The elastic constant C11, volume per atom and maximum zone-centre phonon frequency without LO shift of crystals of space group F-43m from calculation

The 11 crystals of space group F-43m in the table were treated with PBEsol in VASP 6.6.1, and their elastic constant C11, volume per atom and maximum zone-centre phonon frequency without LO shift are given as calculated.

```
crystal,C11 (GPa),volume per atom (Å³),"max. phonon at Γ, no LO shift (cm⁻¹)"
TiAlCuPt,196,14.1,288
Li2AgPb,55,18.2,316
Li2PdSb,92,15.6,368
Li2GaPd,93,13.6,425
Li2CuGe,99,12.7,438
Li2GaIr,132,12.9,446
LiTlGeF6,37,14.2,571
TlAgGeF6,69,16.8,571
MgSc4CdO8,213,12.4,644
Mg4SiGeO8,301,9.7,780
SrLaTiAlO6,338,11.2,812
```

Ordered by volume per atom, the crystals fall roughly into the reverse order of maximum zone-centre phonon frequency without LO shift. Compared with Li2GaPd, TlAgGeF6 has a larger volume per atom (16.8 Å³ against 13.6 Å³) but a higher maximum zone-centre phonon frequency without LO shift (571 cm⁻¹ against 425 cm⁻¹), contrary to the trend. LiTlGeF6 and Li2CuGe also break the trend: the volume per atom of LiTlGeF6 is larger, at 14.2 Å³ compared with 12.7 Å³, yet its maximum zone-centre phonon frequency without LO shift is higher, at 571 cm⁻¹ compared with 438 cm⁻¹. The 3 crystals that contain oxygen have a mean maximum zone-centre phonon frequency without LO shift of 745 cm⁻¹, the others one of 428 cm⁻¹.